## Mean nearest-neighbour distance and isotopically pure lattice thermal conductivity at 300 K for crystals of three elements

Calculated values of mean nearest-neighbour distance and isotopically pure lattice thermal conductivity at 300 K are given below for 9 crystals of three elements. All calculations used PET-OMat-S and were run in UPET.

| crystal | mean nearest-neighbour distance (Å) | lattice thermal conductivity at 300 K, single isotopes (W/(m K)) |
|---|---|---|
| TiPtSn (half-Heusler) | 2.698 | 18.4 |
| SnSiO4 (P2_1/c) | 1.832 | 7.9 |
| SrHgO2 (R-3m) | 2.138 | 8.5 |
| HfSnO4 (I4_1md) | 2.092 | 16.4 |
| NaLi2Sb (Heusler) | 2.959 | 3.5 |
| LiZnAs (half-Heusler) | 2.582 | 5.4 |
| CaCd2P2 (P-3m1) | 2.712 | 2.6 |
| HgCdTe2 (Pmc2_1) | 2.873 | 1.1 |
| AlB3N4 (P6_3mc) | 1.624 | 50.0 |

- The highest isotopically pure lattice thermal conductivity at 300 K belongs to AlB3N4 (50.0 W/(m K)) and the lowest to HgCdTe2 (1.1 W/(m K)).
- A higher isotopically pure lattice thermal conductivity at 300 K tends to go with a smaller mean nearest-neighbour distance, although not in every case.
- TiPtSn and SnSiO4 are an exception: the isotopically pure lattice thermal conductivity at 300 K of TiPtSn is higher (18.4 W/(m K) against 7.9 W/(m K)), but its mean nearest-neighbour distance of 2.698 Å is larger than that of SnSiO4 (1.832 Å).